Table: maximum gap near the Fermi level, change in volume per atom and distance to the site's neighbours of point defects in crystals that contain selenium

Below are 8 point defects in crystals that contain selenium with their maximum gap near the Fermi level, change in volume per atom and distance to the site's neighbours. All values were calculated with r2SCAN in VASP.

| crystal | crystal structure | defect | max. gap near the Fermi level (eV) | change in volume (%) | mean distance to neighbours (Å) |
|---|---|---|---|---|---|
| Mg2TeSe | Pmn2_1 | S-doped, cell of 32 atoms | 2.69 | -2.5 | 2.48 |
| Be2GaCuSe4 | I-42m | Ag-doped, cell of 32 atoms | 2.00 | 1.7 | 2.55 |
| LuTlSe2 | R-3m | 7.14% P | 1.24 | -1.4 | 2.76 |
| Cd5Se2S3 | I-4m2 | 10% Ag | 1.07 | -1.0 | 2.57 |
| Cd4SeS3 | P3m1 | 6.25% In | 0.97 | 1.1 | 2.55 |
| Pb6Te5Se | P2/m | Sb-doped, cell of 24 atoms | 0.81 | -0.9 | 3.17 |
| Zn3Te2Se | P3m1 | 16.7% Ga | 0.64 | 3.1 | 2.77 |
| GaAgSe2 | I-42d | 25% Pb | 0.36 | 6.0 | 2.80 |

- If you compare two crystals, the one with the larger maximum gap near the Fermi level usually has the smaller change in volume per atom.
- Ag-doped Be2GaCuSe4 goes against this: its maximum gap near the Fermi level is larger than that of Cd5Se2S3 with 10% Ag (2.00 eV against 1.07 eV), yet its change in volume per atom is larger (1.7 % against -1.0 %).
- The change in volume per atom is largest for GaAgSe2 with 25% Pb, at 6.0 %, and smallest for S-doped Mg2TeSe, at -2.5 %.